Calculated distance to the site's neighbours, change in volume per atom and substitution energy for zinc-doped crystals

Here we turn to 6 zinc-doped crystals. Their distance to the site's neighbours, change in volume per atom and substitution energy, as calculated with rVV10 in the unnamed plane-wave code, are listed in the table that follows.

| crystal | crystal structure | defect | mean distance to neighbours (Å) | change in volume (%) | substitution energy (eV) |
|---|---|---|---|---|---|
| GeSb2Te4 | R3m | Zn-doped, cell of 28 atoms | 2.657 | 0.1 | -0.30 |
| HfS2 | CdI2 type | Zn-doped, cell of 27 atoms | 2.582 | -2.1 | 5.44 |
| GeSe | Pnma | Zn-doped, cell of 32 atoms | 2.425 | 0.6 | -0.16 |
| GeSb2Te2Se2 | R3m | Zn-doped, cell of 28 atoms | 2.967 | -1.4 | -0.14 |
| BN | P6_3/mmc | Zn-doped, cell of 48 atoms | 1.891 | 4.4 | 6.61 |
| In3Te4 | R-3m | Zn-doped, cell of 28 atoms | 2.977 | -1.7 | 0.36 |

The table suggests that the distance to the site's neighbours generally runs against the change in volume per atom: crystals whose change in volume per atom is larger mostly have a distance to the site's neighbours that is smaller. Looking closely, Zn-doped GeSb2Te2Se2 and Zn-doped HfS2 do not fit the pattern. The change in volume per atom is -1.4 % for Zn-doped GeSb2Te2Se2 and -2.1 % for Zn-doped HfS2, while the distance to the site's neighbours is 2.967 Å for Zn-doped GeSb2Te2Se2 and 2.582 Å for Zn-doped HfS2, so the distance to the site's neighbours of Zn-doped GeSb2Te2Se2 is larger. The change in volume per atom is largest for Zn-doped BN, where it reaches 4.4 %, and smallest for Zn-doped HfS2, where it comes to -2.1 %.